### Calculated density and volume per atom of crystals that contain yttrium

Using PET-OMat-S as implemented in UPET 0.3.1, the density and volume per atom were computed for 8 crystals that contain yttrium. The table summarizes these values. Unlike the other columns, the mean atomic mass is not calculated but is fixed by the chemical formula.

```json
[
  {"crystal": "YAgPb", "structure": "P-62m", "mean atomic mass (u)": 134.66, "density (g/cm³)": 8.927, "volume per atom (Å³)": 25.05},
  {"crystal": "Y2MnCoPb2", "structure": "P-4m2", "mean atomic mass (u)": 117.68, "density (g/cm³)": 8.397, "volume per atom (Å³)": 23.27},
  {"crystal": "YTaPb2O6", "structure": "P4/mmm", "mean atomic mass (u)": 78.03, "density (g/cm³)": 8.637, "volume per atom (Å³)": 15.00},
  {"crystal": "HoY3N4", "structure": "Pm-3m", "mean atomic mass (u)": 60.96, "density (g/cm³)": 6.896, "volume per atom (Å³)": 14.68},
  {"crystal": "Y2ScInN4", "structure": "P4mm", "mean atomic mass (u)": 49.20, "density (g/cm³)": 6.008, "volume per atom (Å³)": 13.60},
  {"crystal": "BaYCuRuO5", "structure": "P4mm", "mean atomic mass (u)": 52.32, "density (g/cm³)": 6.538, "volume per atom (Å³)": 13.29},
  {"crystal": "La2YScBe4O10", "structure": "P1", "mean atomic mass (u)": 33.76, "density (g/cm³)": 5.003, "volume per atom (Å³)": 11.21},
  {"crystal": "La2YAl3O9", "structure": "Cmmm", "mean atomic mass (u)": 39.44, "density (g/cm³)": 6.072, "volume per atom (Å³)": 10.79}
]
```

A higher mean atomic mass usually goes together with a larger volume per atom in this table. Not every pair follows this rule. With 52.32 u against 49.20 u, BaYCuRuO5 has a higher mean atomic mass than Y2ScInN4, but its volume per atom is smaller: 13.29 Å³ compared with 13.60 Å³.